The table below lists the volume per atom and density of 7 crystals that contain tellurium. All values were calculated with SevenNet-0+D3(BJ) in SevenNet.

| crystal | volume per atom (Å³) | density (g/cm³) |
|---|---|---|
| W2Te3Se (P-3m1) | 23.4 | 9.796 |
| BiSb3Te6 (R3m) | 31.9 | 6.978 |
| ZnCdTe2 (P3m1) | 31.3 | 5.734 |
| InTe (P6_3/mmc) | 35.6 | 5.656 |
| MnCdTe2 (Cm) | 32.4 | 5.415 |
| ZnBe3Te4 (P-43m) | 23.2 | 5.404 |
| In3TeSeS (Cm) | 30.3 | 5.333 |

The largest volume per atom in the table belongs to InTe, with 35.6 Å³. The smallest volume per atom is that of ZnBe3Te4, with 23.2 Å³. No evident connection between the volume per atom and the density can be discerned in these data. For any crystal, density follows from two quantities: the mean atomic mass and the volume per atom. Dividing the former, in u, by the latter, in Å³, and multiplying by 1.6605 gives the density in g/cm³. W2Te3Se and ZnBe3Te4 have nearly the same volume per atom, 23.4 Å³ and 23.2 Å³, yet their densities differ clearly, at 9.796 g/cm³ and 5.404 g/cm³.